Calculations with PBE in VASP provide the product of resistivity and mean free path, volume per atom, Drude plasma energy and density of states near the Fermi level of the 6 crystals of space group Pnnm gathered in the table below.

| crystal | resistivity × mean free path (×10⁻¹⁶ Ω m²) | volume per atom (Å³) | Drude plasma energy (eV) | DOS within 0.2 eV of the Fermi level (states/eV per atom) |
|---|---|---|---|---|
| AuSe2 | 18.0 | 27.165 | 4.09 | 0.49 |
| CoSe2 | 14.7 | 17.274 | 3.45 | 0.74 |
| NiP2 | 25.6 | 13.938 | 3.00 | 0.27 |
| CuSe2 | 13.6 | 20.030 | 4.59 | 0.50 |
| NiPb2 | 12.7 | 24.396 | 5.13 | 0.58 |
| NiSb2 | 13.3 | 21.590 | 5.12 | 0.43 |

- The volumes per atom range from 13.938 Å³ for NiP2 up to 27.165 Å³ for AuSe2.
- Comparing the volume per atom with the Drude plasma energy, one finds that the two mostly rise together, a larger volume per atom going with a higher Drude plasma energy in most of the table.
- Compare AuSe2 and NiSb2. Although the volume per atom of AuSe2 is larger (27.165 Å³ against 21.590 Å³), its Drude plasma energy (4.09 eV) is lower than the 5.12 eV of NiSb2.